The lattice parameter a, band gap and density of crystals of space group P4/nmm

Using VASP at the r2SCAN+D4 level, we obtain the lattice parameter a, band gap and density for 10 crystals of space group P4/nmm. The table below summarizes them. Unlike the other columns, the mean atomic mass requires no calculation, since the formula determines it.

| crystal | mean atomic mass (u) | a (Å) | band gap (eV) | density (g/cm³) |
|---|---|---|---|---|
| BiClO | 86.81 | 3.893 | 3.0 | 7.71 |
| MgAgSb | 84.64 | 4.394 | 0.0 | 6.37 |
| CsCdSb | 122.36 | 4.947 | 0.0 | 5.57 |
| LaClO | 63.45 | 4.104 | 4.6 | 5.44 |
| BaClF | 63.93 | 4.387 | 5.9 | 4.59 |
| NaMgSb | 56.35 | 4.610 | 1.5 | 3.46 |
| KMgSb | 61.72 | 4.800 | 1.7 | 3.25 |
| NaHO | 13.33 | 4.400 | 4.2 | 2.20 |
| NaMgP | 26.09 | 4.273 | 2.4 | 2.07 |
| LiHO | 7.98 | 3.472 | 5.0 | 1.58 |

Consider MgAgSb and NaHO. Their lattice parameter a nearly coincides at 4.394 Å and 4.400 Å, while the band gap takes the distinct values 0.0 eV and 4.2 eV. Crystals with a larger lattice parameter a mostly have a smaller band gap. Compare BaClF with BiClO. The lattice parameter a of BaClF is larger (4.387 Å against 3.893 Å), while its band gap is larger (5.9 eV against 3.0 eV). KMgSb and MgAgSb form a further exception. KMgSb has the larger lattice parameter a (4.800 Å against 4.394 Å), but its band gap of 1.7 eV is larger than the 0.0 eV of MgAgSb. The mean band gap is 0.8 eV among the 4 crystals that contain antimony and 4.2 eV among the others.